### Calculated mean nearest-neighbour distance and density for crystals that contain sulfur

This table covers 11 crystals that contain sulfur. It shows mean nearest-neighbour distance and density. These were computed with PET-MAD-S 1.6+D3(BJ), using UPET 0.3.1.

| crystal | structure | mean nearest-neighbour distance (Å) | density (g/cm³) |
|---|---|---|---|
| BeGeS3 | R3m | 2.24 | 3.08 |
| ZnCo2S4 | spinel | 2.26 | 4.79 |
| Cu2ZnSnS4 | I-4 | 2.31 | 4.67 |
| MgZn5S6 | Cm | 2.33 | 3.80 |
| Ga2HgS4 | I-42m | 2.33 | 5.03 |
| Zn2Cd2TeS3 | Pmm2 | 2.44 | 5.00 |
| W3MoSe6S2 | Pm | 2.46 | 8.18 |
| Sc2CdS4 | spinel | 2.53 | 3.57 |
| In2Bi2Te3S3 | Pm | 2.75 | 6.55 |
| Bi3SbTe3S3 | Pm | 2.88 | 6.86 |
| Bi4Te3S3 | R3m | 2.95 | 7.26 |

The density ranges from 3.08 g/cm³ for BeGeS3 to 8.18 g/cm³ for W3MoSe6S2. Compare density and mean nearest-neighbour distance. In most cases, the crystal with the higher density also has the larger mean nearest-neighbour distance. The tendency does not hold for Ga2HgS4 and Sc2CdS4. The density is 5.03 g/cm³ for Ga2HgS4 and 3.57 g/cm³ for Sc2CdS4. The mean nearest-neighbour distance is 2.33 Å for Ga2HgS4 and 2.53 Å for Sc2CdS4, so smaller for Ga2HgS4. Compare also ZnCo2S4 with MgZn5S6. The density is higher for ZnCo2S4 (4.79 g/cm³) than for MgZn5S6 (3.80 g/cm³). The mean nearest-neighbour distance of ZnCo2S4 (2.26 Å) is nevertheless smaller than that of MgZn5S6 (2.33 Å). Consider the 3 crystals that contain bismuth. On average their density is 6.89 g/cm³. The remaining crystals average 4.76 g/cm³.